### Crystals of space group P-3m1 that contain hydrogen, calculated band gap and lattice parameter c

For 15 crystals of space group P-3m1 that contain hydrogen, the band gap and lattice parameter c were calculated with PBE. The calculations were run in VASP, and the results are collected in the table.

```
crystal       band gap (eV)  c (Å)
GaIn2H9               0.000  6.493
Al2GaH9               0.000  5.974
Ca2PbH6               0.000  9.541
CeCuSiH               0.000  8.291
Na3AsP2H18            0.000  6.088
CeCuGeH               0.171  8.344
SrMg2SnH8             1.157  7.313
Ba2NaLiPd2H6          1.280  6.101
SrMg2FeH8             1.673  6.580
Ca2HN                 1.676  6.171
Sc2GaH9               1.954  6.517
Sr2H3I                2.067  7.718
Y2GaH9                2.087  6.948
SrCaMg2H8             2.501  7.266
BaCaRe2H18            3.558  9.298
```

For GaIn2H9 and SrMg2FeH8, almost equal values of lattice parameter c are found, 6.493 Å and 6.580 Å, while the band gap differs clearly: 0.000 eV against 1.673 eV. In this table, lattice parameter c and band gap do not appear to be related in any clear way.

Band gaps calculated with PBE are usually smaller than measured ones. These results do not indicate which of the crystals can be made. Some of them have so far existed only on paper.